Crystals that contain mercury: calculated density and volume per atom

Calculated with PET-OMat-S in UPET, the density and volume per atom of 16 crystals that contain mercury are collected in the table below. The mean atomic mass is not a calculated result. It follows directly from the formula.

```
crystal      structure  density (g/cm³)  volume per atom (Å³)  mean atomic mass (u)
Mg3Hg2SeS4         R3m             4.47                25.331                    68
Ti3Hg            Pm-3n             8.13                17.569                    86
Zn3HgTe2Se2       Pmm2             5.95                28.245                   101
ZnHgSe2            R3m             6.50                27.086                   106
Cd3Hg3P4         P-42m             6.97                25.316                   106
BaFeHgAs2        I-4m2             7.33                24.641                   109
HgSnPb4S6        P-3m1             7.20                25.758                   112
GaAuHg2Se3S         Cm             7.18                27.084                   117
Hg3PbS4          Pm-3m             8.49                22.904                   117
Rb2HgPdI6       I4/mmm             4.71                43.667                   124
CsK3Hg4Sb4        P2/m             5.60                38.039                   128
CsRbHgPdI6       I-4m2             4.85                44.085                   129
Zn2Hg3Te4Se         Cm             6.76                32.492                   132
MgHgPb3Te5         R3m             7.60                32.437                   148
CdHg4Te5         I-4m2             6.98                36.930                   155
HgPbTe2         P4/mmm             8.46                32.543                   166
```

Of all entries, CsRbHgPdI6 has the largest volume per atom at 44.085 Å³, while Ti3Hg has the smallest at 17.569 Å³. As a general tendency, a higher mean atomic mass goes with a larger volume per atom in this table.

Compare Hg3PbS4 with Zn3HgTe2Se2. The mean atomic mass of Hg3PbS4 is higher (117 u against 101 u), yet its volume per atom (22.904 Å³) is smaller than that of Zn3HgTe2Se2 (28.245 Å³). Averaged over the 4 crystals that contain sulfur, the volume per atom is 25.269 Å³, against 31.921 Å³ for the rest.